Below are elastic constant C33, Young's modulus and transverse speed of sound for 15 crystals that contain oxygen. The values were computed with SevenNet-l3i5, using SevenNet.

| crystal | structure | C33 (GPa) | Young's modulus (GPa) | transverse speed of sound (km/s) |
|---|---|---|---|---|
| YAl2GaO6 | R3 | 265.76 | 206.94 | 4.016 |
| Zn3Ga2O6 | R3m | 262.05 | 122.38 | 2.817 |
| Ba2NbRuO6 | P4/mmm | 245.49 | 192.72 | 3.317 |
| Mg6TeSO12 | R-3 | 216.47 | 167.91 | 4.100 |
| Ca3ZnO4 | P4/mmm | 207.80 | 168.32 | 4.154 |
| RbAlSiO4 | P6_3 | 187.56 | 97.43 | 3.566 |
| Gd2O3 | P-4m2 | 186.25 | 111.46 | 2.404 |
| LuScAlBiO6 | R3 | 178.59 | 169.48 | 2.965 |
| ZnIn2SnO6 | R-3 | 172.92 | 135.37 | 2.805 |
| La2O3 | P-4m2 | 167.03 | 98.61 | 2.534 |
| Zn5CuO6 | P-4m2 | 145.29 | 85.90 | 2.376 |
| Ba3Nb2PbO9 | P-3m1 | 133.77 | 99.18 | 2.435 |
| Sc2CdSnO6 | P-6m2 | 115.43 | 80.07 | 2.376 |
| Mg4NbInO8 | I-4 | 102.70 | 77.07 | 2.816 |
| La2AsO2 | I4/mmm | 93.32 | 70.86 | 2.135 |

The table shows a tendency toward a higher Young's modulus in crystals with a higher elastic constant C33. Against the tendency: elastic constant C33 262.05 GPa for Zn3Ga2O6 and 178.59 GPa for LuScAlBiO6, Young's modulus 122.38 GPa and 169.48 GPa. The Young's modulus of Zn3Ga2O6 is thus lower despite its higher elastic constant C33.

Of the crystals listed, YAl2GaO6 has the highest Young's modulus and La2AsO2 the lowest. For YAl2GaO6 and Zn3Ga2O6, elastic constant C33 is almost the same (265.76 GPa, 262.05 GPa), while Young's modulus is clearly not (206.94 GPa, 122.38 GPa).